Listed here are 12 crystals that contain arsenic with their band gaps, calculated with G0W0@PBE in VASP. All structures were first relaxed with PBE. The mean atomic mass needs no calculation. It follows from the formula.

```
crystal     structure  mean atomic mass (u)  band gap (eV)
Al3SbAsP         Imm2                  51.4           1.77
Ga5As4P           I-4                  67.9           1.20
Ga2BAs3          Imm2                  62.5           0.98
AlGa3As2P2       Amm2                  56.0           1.73
Al5As2P3          R3m                  37.8           2.05
FeAs2            Pnnm                  68.6           0.45
AlGa3As2P2         Cm                  56.0           1.85
Al2GaAs2P        P3m1                  50.8           1.87
Al3Sb2As         P3m1                  66.6           1.10
RuOsAs4          P2/m                  98.5           0.89
Al2Ga2As3P       Fmm2                  56.1           1.74
Al2GaAs3        I-4m2                  58.1           1.90
```

Crystals with a higher mean atomic mass mostly have a smaller band gap. The tendency does not hold for Al2GaAs3 and Al3SbAsP. Although the mean atomic mass of Al2GaAs3 is higher (58.1 u against 51.4 u), its band gap is larger (1.90 eV against 1.77 eV). The band gap is largest for Al5As2P3 and smallest for FeAs2. These calculations do not show whether all of these crystals can be made. Some exist only on paper.